The table lists the substitution energy, density of states near the Fermi level and distance to the site's neighbours of 9 point defects in crystals that contain germanium, calculated with PBEsol in VASP.

| crystal | crystal structure | defect | substitution energy (eV) | DOS within 0.4 eV of the Fermi level (states/eV per atom) | mean distance to neighbours (Å) |
|---|---|---|---|---|---|
| ZrTiSi2Ge2 | P2 | W-doped, cell of 24 atoms | 1.213 | 0.3 | 2.7275 |
| Si6Ge5Sn | P3m1 | B-doped, cell of 36 atoms | 0.750 | 0.1 | 2.1202 |
| Ge | diamond | P-doped, cell of 32 atoms | 0.596 | 0.1 | 2.4223 |
| Ni2Ge | P6_3/mmc | Pd-doped, cell of 36 atoms | 0.324 | 0.6 | 2.5909 |
| Si3GeC2 | I-4m2 | As-doped, cell of 30 atoms | 0.172 | 0.2 | 2.3224 |
| SiGe2Pb | R3m | Bi-doped, cell of 28 atoms | 0.106 | 0.2 | 2.7251 |
| PtGe2 | Pnnm | As-doped, cell of 24 atoms | −0.077 | 0.3 | 2.5165 |
| GeSb2Te4 | R-3m | Br-doped, cell of 28 atoms | −0.300 | 0.5 | 3.2647 |
| Si4Ge3C | P-43m | P-doped, cell of 32 atoms | −0.378 | 0.1 | 2.3133 |

Across the table, the distance to the site's neighbours spans from 2.1202 Å for B-doped Si6Ge5Sn up to 3.2647 Å for Br-doped GeSb2Te4. On the whole, the density of states near the Fermi level and the distance to the site's neighbours rise together, with a higher density of states near the Fermi level mostly matching a larger distance to the site's neighbours. Pd-doped Ni2Ge and W-doped ZrTiSi2Ge2 run against this tendency. Pd-doped Ni2Ge has the higher density of states near the Fermi level of the two (0.6 states/eV per atom against 0.3 states/eV per atom), yet its distance to the site's neighbours is smaller (2.5909 Å against 2.7275 Å). The defects considered are neutral. Defect energies are given for atoms exchanged with the pure elements.